Calculated density, volume per atom and band gap of 10 crystals of space group P2/m that contain tin (r2SCAN, VASP 6.6.1). The mean atomic mass column comes from the formula alone.

| crystal | density (g/cm³) | volume per atom (Å³) | mean atomic mass (u) | band gap (eV) |
|---|---|---|---|---|
| CoAu3Sn4 | 11.0 | 21.195 | 141 | 0.000 |
| Pt3SnTe8 | 8.5 | 27.919 | 144 | 0.000 |
| PtSnTe4 | 7.9 | 28.701 | 137 | 0.000 |
| SnPb5Se6 | 7.7 | 29.130 | 136 | 0.306 |
| MoSnTe4 | 6.7 | 30.011 | 121 | 0.000 |
| Mg4HfSnO8 | 5.6 | 11.136 | 37 | 4.342 |
| Sn6SeS5 | 5.3 | 24.976 | 79 | 0.000 |
| Mg4ZrSnO8 | 4.6 | 11.253 | 31 | 4.280 |
| Mg4TiSnO8 | 4.4 | 10.627 | 28 | 3.245 |
| Si3Sn | 3.6 | 23.291 | 51 | 0.354 |

A higher mean atomic mass tends to go with a smaller band gap, with some exceptions. SnPb5Se6 is an exception: its mean atomic mass is higher than that of Sn6SeS5 (136 u against 79 u), yet its band gap is larger (0.306 eV against 0.000 eV).